Worked example: the work function and mean nearest-neighbour distance of films with (10-10) faces

The table below lists the work function and mean nearest-neighbour distance of 14 films with (10-10) faces. All values were calculated with PBE in Quantum ESPRESSO 7.5.

| crystal | crystal structure | film | work function (eV) | mean nearest-neighbour distance (Å) |
|---|---|---|---|---|
| ZrHf2C3(10-10) | P-3m1 | 8.6 Å | 3.880 | 2.1961 |
| Sc2Pb(10-10) | P6_3/mmc | 17.8 Å | 3.518 | 3.0077 |
| AlAg(10-10) | P-3m1 | 10.3 Å | 4.343 | 2.7266 |
| Au(10-10) | hcp | 15.1 Å | 5.204 | 2.8494 |
| Rh2SnBi(10-10) | – | 7 Å, Sn at the surface | 4.205 | 2.6892 |
| ZrHf(10-10) | R-3m | 5.5 Å | 3.795 | 2.9819 |
| RhBi(10-10) | NiAs type | 14.5 Å | 4.252 | 2.7487 |
| TaMoN2(10-10) | – | 8 Å, N at the surface | 4.362 | 2.1365 |
| V2AlC(10-10) | P6_3/mmc | 5.0 Å | 4.275 | 2.1596 |
| NiRu3(10-10) | – | 9 Å, Ni at the surface | 4.943 | 2.5786 |
| In2Cu3Au3Sb4(10-10) | – | 11 Å, In at the surface | 4.008 | 2.6956 |
| TaSiC2(10-10) | P6_3mc | 13.9 Å | 4.033 | 1.9344 |
| Ti(10-10) | – | 11 Å, Ti at the surface | 3.510 | 2.6383 |
| Zr2CN(10-10) | P-3m1 | 5.6 Å | 3.078 | 2.2247 |

We find no clear connection between work function and mean nearest-neighbour distance among these crystals.